**Project table of sheets that contain selenium with net spin moment per atom and density of states near the Fermi level**

This table holds the net spin moment per atom and density of states near the Fermi level for 7 sheets that contain selenium. None of it is measured: the numbers were computed with LDA, using SIESTA 5.4.2. Keep in mind that the geometries were taken from a rev-vdW-DF2 relaxation done beforehand.

| crystal | form | net moment per atom (μB) | DOS within 0.2 eV of the Fermi level (states/eV per atom) |
|---|---|---|---|
| Fe2TeSe | 4 layers | 0.874 | 0.91 |
| Mn2TeSe | 2 layers | 0.710 | 0.65 |
| NbFeSe2O2 | 2 layers | 0.496 | 0.68 |
| CrAsSe4 | 2 layers | 0.301 | 0.51 |
| MnPSe3 | single layer | 0.921 | 0.40 |
| Fe2NiSe3 | single layer | 0.014 | 0.66 |
| CrPt3Se8 | single layer | 0.214 | 0.50 |

No crystal in the table has a density of states near the Fermi level above that of Fe2TeSe (0.91 states/eV per atom) or below that of MnPSe3 (0.40 states/eV per atom). As far as this table goes, the density of states near the Fermi level and the net spin moment per atom are not related in any obvious way. For Mn2TeSe the density of states near the Fermi level is 0.65 states/eV per atom and the net spin moment per atom is 0.710 μB. For Fe2NiSe3 the density of states near the Fermi level is almost the same, 0.66 states/eV per atom, but the net spin moment per atom is 0.014 μB. If we take only the 3 crystals that contain iron, the density of states near the Fermi level averages 0.75 states/eV per atom. Over the remaining crystals it averages 0.52 states/eV per atom.